## A table of maximum atomic spin moment and lattice parameter a for crystals of space group Fm-3m that contain fluorine

Using the unnamed code at the r2SCAN level, the maximum atomic spin moment and lattice parameter a were worked out for 10 crystals of space group Fm-3m that contain fluorine, as the table shows. The average atomic mass came from the formula alone, not from the calculations.

```
crystal,max. spin moment of an atom (μB),a (Å),mean atomic mass (u)
Cs2TlMoF6,1.7,9.402,68.01
Na3CeF6,0.9,8.882,32.31
Cs2NaMoF6,1.7,8.834,49.87
BaMnF6,2.6,8.776,38.28
SrMnF6,2.6,8.419,32.07
ZrMnF6,4.3,8.233,32.52
CaMnF6,2.6,8.092,26.13
HfCoF6,2.6,8.028,43.93
TiCoF6,2.7,7.732,27.60
MgMnF6,2.5,7.549,24.15
```

The mean atomic mass and the lattice parameter a tended to go up together in this table. One exception was HfCoF6 compared with Na3CeF6. Its mean atomic mass was higher, at 43.93 u versus 32.31 u, but its lattice parameter a, at 8.028 Å, was smaller than the 8.882 Å of Na3CeF6. Along the series MgMnF6 7.549 Å, CaMnF6 8.092 Å, SrMnF6 8.419 Å, BaMnF6 8.776 Å, in which one element moved down a group of the periodic table, the lattice parameter a rose at every step.